**Survey of ionisation energy, band gap and maximum atomic spin moment in films with (11-20) faces**

We ran HSE06 calculations in VASP 6.6.1 for 6 films with (11-20) faces. The table gives the resulting ionisation energy, band gap and maximum atomic spin moment for each of them. All calculations start from structures relaxed earlier with PBE.

```
crystal            crystal structure                    film  ionisation energy (eV)  band gap (eV)  max. spin moment of an atom (μB)
MnCdS2(11-20)                    R3m                   4.1 Å                    5.84           2.38                             4.468
NaCr2HgSe4(11-20)                  –  8 Å, Hg at the surface                    5.85           0.76                             3.288
NaCr2AgSe4(11-20)                  –  8 Å, Ag at the surface                    5.70           0.89                             3.281
NaCrSe2(11-20)                     –  8 Å, Na at the surface                    5.09           1.09                             3.260
CrAuS2(11-20)                   R-3m                   7.1 Å                    6.03           1.35                             3.188
CrCuS2(11-20)                    R3m                   7.0 Å                    5.75           0.89                             3.178
```

The maximum atomic spin moment does not follow the band gap in any obvious way here. The maximum atomic spin moment spans from 3.178 μB for CrCuS2(11-20) up to 4.468 μB for MnCdS2(11-20).